This table holds calculated distance to the site's neighbours and change in volume per atom for 14 point defects in crystals that contain tin. The method is PET-OMat-S, the program UPET 0.3.1.

| crystal | crystal structure | defect | mean distance to neighbours (Å) | change in volume (%) |
|---|---|---|---|---|
| GeSn3Te4 | Cm | 25% As, +1.2% biaxial strain in the (10-10) plane | 3.122 | -5.0 |
| SnTe | rock salt | 3.7% S | 3.107 | 0.4 |
| Sn3Pb3Se5S | P3m1 | In-doped, cell of 48 atoms | 3.036 | -0.2 |
| ZnHgSn2Sb4 | I-4 | 12.5% Tl | 2.938 | 0.6 |
| Au5Sn | R32 | Mo-doped, cell of 24 atoms | 2.905 | -1.6 |
| Ge3Sn | R3m | Bi-doped, cell of 28 atoms | 2.863 | 2.9 |
| KSnAs | P6_3mc | Bi-doped, cell of 24 atoms | 2.822 | 1.6 |
| PtSnTe2S2 | Cm | As-doped, cell of 24 atoms | 2.685 | -1.6 |
| Si5Sn | P3m1 | Bi-doped, cell of 24 atoms | 2.666 | 1.0 |
| ZnAg2SnS4 | I-42m | Ge-doped, cell of 32 atoms | 2.286 | -1.6 |
| SnC | zinc blende | N-doped, cell of 32 atoms | 2.228 | -0.3 |
| ZnSnO3 | R-3 | In-doped, cell of 40 atoms | 2.199 | 0.5 |
| Cu4SnN4 | P-43m | 12.5% C | 2.049 | 0.3 |
| Si3Ge2SnN8 | Pm | 6.25% C | 1.826 | 1.3 |

The change in volume per atom ranges from -5.0 % for GeSn3Te4 with 25% As to 2.9 % for Bi-doped Ge3Sn. The distance to the site's neighbours does not follow the change in volume per atom in any clear way here. Averaged over the 3 crystals that contain tellurium, the change in volume per atom is -2.1 %, against 0.4 % for the others.